Data on films with (110) faces: mean nearest-neighbour distance, surface energy and band gap

The table lists the mean nearest-neighbour distance, surface energy and band gap of 7 films with (110) faces, calculated with PBE+D4 in CP2K.

```
crystal	crystal structure	film	mean nearest-neighbour distance (Å)	surface energy (J/m²)	band gap (eV)
CuSe(110)	zinc blende	5.7 Å	2.350	0.75	0.0
TeSe(110)	P4/mmm	11.6 Å	2.891	0.36	0.0
SrCaSbI(110)	P4/mmm	6.6 Å	3.187	0.36	0.9
KCl(110)	CsCl type	13.6 Å	3.262	0.27	4.3
GaP(110)	zinc blende	7.7 Å	2.344	1.08	1.3
CdSe(110)	zinc blende	6.5 Å	2.623	0.47	1.5
CaSO4(110)	F-43m	6.0 Å	1.621	0.21	5.0
```

Within this table, the surface energy does not follow the mean nearest-neighbour distance in any clear way. The largest mean nearest-neighbour distance in the table belongs to KCl(110), at 3.262 Å, and the smallest to CaSO4(110), at 1.621 Å.